The following table holds calculated mean nearest-neighbour distance, density and minimum direct gap for 10 elemental crystals. VASP 6.6.1 was used with HSE06+D3 for all of them.

```
crystal	structure	mean nearest-neighbour distance (Å)	density (g/cm³)	minimum direct gap (eV)
S	R-3	2.044	2.045	3.51
S	P3_221	2.041	1.983	3.63
Kr	fcc	4.305	2.549	8.64
Kr	bcc	4.158	2.514	8.64
Kr	hcp	4.283	2.502	8.65
N	P6_3/mmc	1.102	1.075	9.33
N	P-1	1.102	1.106	9.38
N	R-3c	1.102	1.105	9.57
N	Pa-3	1.102	1.091	9.61
N	Immm	1.102	1.093	9.72
```

Crystals with a larger mean nearest-neighbour distance mostly have a higher density as well. Compare Kr (hcp) with Kr (bcc). Kr (hcp) has a mean nearest-neighbour distance of 4.283 Å, Kr (bcc) one of 4.158 Å. Still, Kr (hcp) has a lower density, with 2.502 g/cm³ against 2.514 g/cm³.